# Calculated density of states near the Fermi level and Fermi velocity of crystals of two elements

Calculations with PBE in FLEUR gave the density of states near the Fermi level and Fermi velocity listed here for 18 crystals of two elements. All calculations use crystal structures relaxed previously with PBEsol. The mean atomic mass is taken from the formula rather than from the calculations.

```
crystal	structure	mean atomic mass (u)	DOS within 0.2 eV of the Fermi level (states/eV per atom)	mean Fermi velocity (×10⁵ m/s)
VMn	WC type	52.94	1.650	2.69
MoN	WC type	54.98	0.533	6.40
CdSi2	R-3m	56.19	0.280	11.29
YS	rock salt	60.48	0.439	8.98
CoCu3	R-3m	62.39	0.620	4.50
LaSi2	P6/mmm	65.03	0.701	5.81
Cu3Ge	P-6m2	65.82	0.287	9.88
Ag2O	CdI2 type	77.25	0.635	3.80
FeRu	CsCl type	78.46	1.273	4.04
VPd3	I4/mmm	92.55	0.814	2.97
ZrCd3	Cu3Au type	107.11	0.789	3.98
HfRh3	Cu3Au type	121.81	0.860	4.40
CuIr	NiAs type	127.88	1.217	3.04
AgAu	R-3m	152.42	0.268	13.49
ZnAu3	Cu3Au type	164.07	0.317	9.83
GaAu3	Cu3Au type	165.16	0.368	9.15
LaAu	Cmcm	167.94	0.731	4.38
ReW2	Fmmm	184.63	0.753	6.77
```

Crystals with a higher density of states near the Fermi level mostly have a lower Fermi velocity. The tendency does not hold for HfRh3 and Ag2O. Although the density of states near the Fermi level of HfRh3, 0.860 states/eV per atom, is higher than that of Ag2O, 0.635 states/eV per atom, its Fermi velocity of 4.40 ×10⁵ m/s is higher than the 3.80 ×10⁵ m/s of Ag2O. VMn has the highest density of states near the Fermi level, 1.650 states/eV per atom, while AgAu has the lowest, 0.268 states/eV per atom. Splitting the table gives a mean density of states near the Fermi level of 0.421 states/eV per atom for the 4 crystals that contain gold and 0.775 states/eV per atom for all others.